For 12 crystals of four elements I calculated the maximum zone-centre phonon frequency without LO shift, density and mean nearest-neighbour distance with CHGNet 0.3.0, using the chgnet package, and the following table sets out the results. One column differs from the others: the mean atomic mass is given by the formula, not by the calculations.

| crystal | structure | max. phonon at Γ, no LO shift (cm⁻¹) | mean atomic mass (u) | density (g/cm³) | mean nearest-neighbour distance (Å) |
|---|---|---|---|---|---|
| AlIn3As3N | P3m1 | 483.5 | 76.28 | 5.24 | 2.40 |
| LaRu2BiO6 | R32 | 388.9 | 64.60 | 8.48 | 2.12 |
| La2FeBiO6 | R-3 | 485.3 | 63.86 | 7.16 | 2.16 |
| BaSrPdO3 | Imm2 | 521.3 | 63.23 | 6.18 | 2.25 |
| Sr3HfSn2O9 | P4/mmm | 755.4 | 54.85 | 6.49 | 2.23 |
| Sr2MnPbO6 | P-3m1 | 578.4 | 53.34 | 5.78 | 2.11 |
| Hf2TiNbO8 | Cm | 728.9 | 52.15 | 6.17 | 1.96 |
| Sr4MgZr3O10 | I-4m2 | 714.2 | 44.91 | 4.25 | 2.32 |
| MnIn2FeO6 | P-6m2 | 521.1 | 43.64 | 5.90 | 2.03 |
| HfNbV2O8 | P2 | 724.1 | 41.77 | 5.40 | 1.96 |
| Ti2TaNbO8 | C2/m | 560.9 | 41.47 | 5.99 | 2.01 |
| LaScAl2O6 | I-42m | 736.7 | 33.38 | 5.34 | 1.99 |

On the whole, crystals with a higher mean atomic mass also have a larger mean nearest-neighbour distance, though the rule is not strict. I would point to LaRu2BiO6 and Sr4MgZr3O10 as a case that goes against this. Although LaRu2BiO6 has the higher mean atomic mass (64.60 u, compared with 44.91 u), its mean nearest-neighbour distance (2.12 Å) is smaller than that of Sr4MgZr3O10 (2.32 Å).